The values in the table are not measured but calculated: electron affinity, band gap and ionisation energy for 10 films that contain silicon, obtained with LDA in Quantum ESPRESSO. The structures were not relaxed with the same method: that step was done earlier with PBEsol.

| crystal | crystal structure | film | electron affinity (eV) | band gap (eV) | ionisation energy (eV) |
|---|---|---|---|---|---|
| NaSi2N3(110) | Cmc2_1 | 4.8 Å | 1.71 | 2.8 | 4.5 |
| SiC(10-10) | wurtzite | 10.7 Å, H-capped | 2.50 | 2.6 | 5.1 |
| AlInSi2O7(001) | – | 9 Å, In at the surface | 3.30 | 2.1 | 5.4 |
| Si3N4(0001) | P6_3/m | 7.3 Å | 4.18 | 1.9 | 6.1 |
| Si5Sn(11-20) | P3m1 | 7.9 Å, H-capped | 3.72 | 1.1 | 4.8 |
| Si5Ge(100) | Imm2 | 7.8 Å, H-capped | 3.74 | 1.1 | 4.8 |
| Si2Sn(010) | Imm2 | 18.4 Å, H-capped | 4.11 | 0.4 | 4.5 |
| SrCaSi(010) | Pnma | 9.8 Å | 2.78 | 0.3 | 3.1 |
| Si4C(100) | I-4m2 | 3.5 Å | 4.55 | 0.2 | 4.7 |
| SiGeSn(100) | C2/m | 18.6 Å, H-capped | 4.28 | 0.2 | 4.5 |

The largest electron affinity in the table is that of Si4C(100), at 4.55 eV. At the other end stands NaSi2N3(110), with 1.71 eV. If we order the crystals by band gap, the electron affinity mostly falls along the list.

Check Si3N4(0001) and SrCaSi(010) for yourself. Si3N4(0001) has the larger band gap (1.9 eV, against 0.3 eV for SrCaSi(010)), yet its electron affinity (4.18 eV) is larger than that of SrCaSi(010) (2.78 eV). A mean electron affinity of 4.04 eV is found for the 3 crystals that contain tin, and one of 3.25 eV for the rest.